# Computed longitudinal speed of sound, transverse speed of sound and Poisson's ratio for crystals of space group P2_1/c

The table below lists the longitudinal speed of sound, transverse speed of sound and Poisson's ratio of 8 crystals of space group P2_1/c, calculated with MACE-MPA-0 in MACE.

| crystal | longitudinal speed of sound (km/s) | transverse speed of sound (km/s) | Poisson's ratio |
|---|---|---|---|
| ScNbO4 | 8.0 | 4.3 | 0.297 |
| ZrGeO4 | 7.6 | 4.2 | 0.287 |
| Y2Si2O7 | 7.3 | 3.9 | 0.294 |
| TaVO4 | 6.8 | 3.6 | 0.300 |
| La2YScO6 | 6.3 | 3.4 | 0.302 |
| Li2ZnO2 | 5.8 | 3.1 | 0.300 |
| Ge2O3 | 5.5 | 3.1 | 0.273 |
| SrMgO4 | 6.2 | 3.1 | 0.338 |

The highest longitudinal speed of sound in the table belongs to ScNbO4 (8.0 km/s), the lowest to Ge2O3 (5.5 km/s). Compare the transverse speed of sound and longitudinal speed of sound columns: a higher transverse speed of sound tends to go with a higher longitudinal speed of sound.